### Band gap and formation energy across a set of crystals of space group Cm

Using r2SCAN calculations run in GPAW, the band gap and formation energy were determined for 10 crystals of space group Cm. The results are shown below. The mean atomic mass given in the table is not a calculated result but follows directly from the chemical formula.

```json
[
  {"crystal": "MgSiO3", "band gap (eV)": 2.27, "mean atomic mass (u)": 20, "formation energy (eV/atom)": -2.6610},
  {"crystal": "ZnCd5S6", "band gap (eV)": 1.61, "mean atomic mass (u)": 68, "formation energy (eV/atom)": -0.8433},
  {"crystal": "ZrSnPb2Se6", "band gap (eV)": 1.01, "mean atomic mass (u)": 110, "formation energy (eV/atom)": -0.7230},
  {"crystal": "Ga5In3As8", "band gap (eV)": 0.44, "mean atomic mass (u)": 81, "formation energy (eV/atom)": -0.4180},
  {"crystal": "Si3Sn6C", "band gap (eV)": 0.00, "mean atomic mass (u)": 81, "formation energy (eV/atom)": 0.4073},
  {"crystal": "NbW2Si5Sn", "band gap (eV)": 0.00, "mean atomic mass (u)": 80, "formation energy (eV/atom)": -0.1702},
  {"crystal": "TaNbC2", "band gap (eV)": 0.00, "mean atomic mass (u)": 74, "formation energy (eV/atom)": -0.7245},
  {"crystal": "In6PN5", "band gap (eV)": 0.00, "mean atomic mass (u)": 66, "formation energy (eV/atom)": -0.0437},
  {"crystal": "Mg6Te4SeS", "band gap (eV)": 1.00, "mean atomic mass (u)": 64, "formation energy (eV/atom)": -1.1323},
  {"crystal": "Si7Ge3C2", "band gap (eV)": 0.00, "mean atomic mass (u)": 37, "formation energy (eV/atom)": 0.2327}
]
```

Sorting the crystals by formation energy reveals a general tendency for the band gap to be smaller where the formation energy is higher. The trend does not hold for every pair. For Ga5In3As8 the formation energy is −0.4180 eV/atom, higher than the −0.7245 eV/atom of TaNbC2, but the band gap of Ga5In3As8 is 0.44 eV, which is larger than the 0.00 eV found for TaNbC2. Although the formation energy of ZrSnPb2Se6 (−0.7230 eV/atom) is close to that of TaNbC2 (−0.7245 eV/atom), the band gap is 1.01 eV for the one and 0.00 eV for the other. At 0.4073 eV/atom, the formation energy of Si3Sn6C is highest among these crystals, and at −2.6610 eV/atom, that of MgSiO3 is lowest.